**Mean nearest-neighbour distance, Poisson's ratio and Young's modulus for a set of crystals of space group P-43m**

This table summarizes calculated values of mean nearest-neighbour distance, Poisson's ratio and Young's modulus for 9 crystals of space group P-43m. Each value comes from PBE, as implemented in VASP 6.6.1.

```
crystal   mean nearest-neighbour distance (Å)  Poisson's ratio  Young's modulus (GPa)
ZnCd3Se4                                 2.57            0.336                     47
Zn3CdSe4                                 2.52            0.316                     59
LiAg3Cl4                                 2.49            0.425                     12
Ga4As3P                                  2.44            0.227                    106
Zn3CdS4                                  2.39            0.312                     74
Cu3AgCl4                                 2.39            0.415                     22
Si7C                                     2.14            0.215                    177
GaIn3N4                                  2.07            0.299                    158
Zn3CdO4                                  2.04            0.373                     90
```

In most cases, a crystal with a higher Young's modulus than another has a lower Poisson's ratio. An example of an exception is provided by Zn3CdO4 and Zn3CdSe4. The Young's modulus is higher for Zn3CdO4 (90 GPa) than for Zn3CdSe4 (59 GPa), but the Poisson's ratio is higher for Zn3CdO4, at 0.373 against 0.316. The highest Young's modulus in the table belongs to Si7C (177 GPa), and the lowest to LiAg3Cl4 (12 GPa).